## The substitution energy and change in volume per atom of point defects in crystals that contain phosphorus from calculation

For 10 point defects in crystals that contain phosphorus, the substitution energy and change in volume per atom given below were calculated with PBE+D3 in CP2K.

```
crystal,crystal structure,defect,substitution energy (eV),change in volume (%)
Al4AsP3,Amm2,"C-doped, −1.2% biaxial strain in the (001) plane, cell of 32 atoms",1.845,-2.749
GaIn2P3,P3m1,"Zn-doped, cell of 24 atoms",0.320,-2.679
InBP2,P-4m2,"Zn-doped, cell of 32 atoms",-0.763,-2.281
Al2GaAsP2,P3m1,"Zn-doped, cell of 24 atoms",1.101,-0.426
Al2PN,R-3m,"C-doped, cell of 28 atoms",0.879,-0.203
Cd2PCl,R3m,"S-doped, +2.4% biaxial strain in the (0001) plane, cell of 28 atoms",0.129,-0.134
In4PN3,P-43m,"Ge-doped, cell of 32 atoms",2.199,1.103
Al7As6P,Imm2,"Cd-doped, cell of 28 atoms",1.482,1.390
AlInSbP,R3m,"Se-doped, cell of 28 atoms",0.086,2.049
Al2AsP,R3m,"Sn-doped, cell of 28 atoms",1.981,2.268
```

At the top of the change in volume per atom scale stands Sn-doped Al2AsP with 2.268 %, at the bottom C-doped Al4AsP3 with -2.749 %. Knowing the change in volume per atom of a crystal in this set says little about its substitution energy.

Each defect is neutral, and its energy counts atoms as exchanged with the pure elements.